The values below were calculated, not measured. They cover mean nearest-neighbour distance and density of states near the Fermi level for 7 crystals that contain niobium and were obtained with PBEsol in CP2K.

```
crystal             mean nearest-neighbour distance (Å)  DOS within 0.2 eV of the Fermi level (states/eV per atom)
Ca2TiNbO6 (P4/mmm)                                 2.10                                                        0.2
Nb3Mo3C4 (P4mm)                                    2.10                                                        0.5
Zr2HfNb2N5 (R3m)                                   2.22                                                        0.4
Ta3NbGe4 (Pmmm)                                    2.61                                                        0.6
NbAl2Ni (I-4m2)                                    2.68                                                        0.8
HfNbW2Mo4 (P4/mmm)                                 2.75                                                        0.6
NbAg (P4/mmm)                                      2.76                                                        1.0
```

On the whole, a larger mean nearest-neighbour distance went with a higher density of states near the Fermi level in this table. The comparison of Zr2HfNb2N5 with Nb3Mo3C4 ran the other way. With 2.22 Å against 2.10 Å, Zr2HfNb2N5 had the larger mean nearest-neighbour distance, yet its density of states near the Fermi level of 0.4 states/eV per atom was lower than the 0.5 states/eV per atom of Nb3Mo3C4.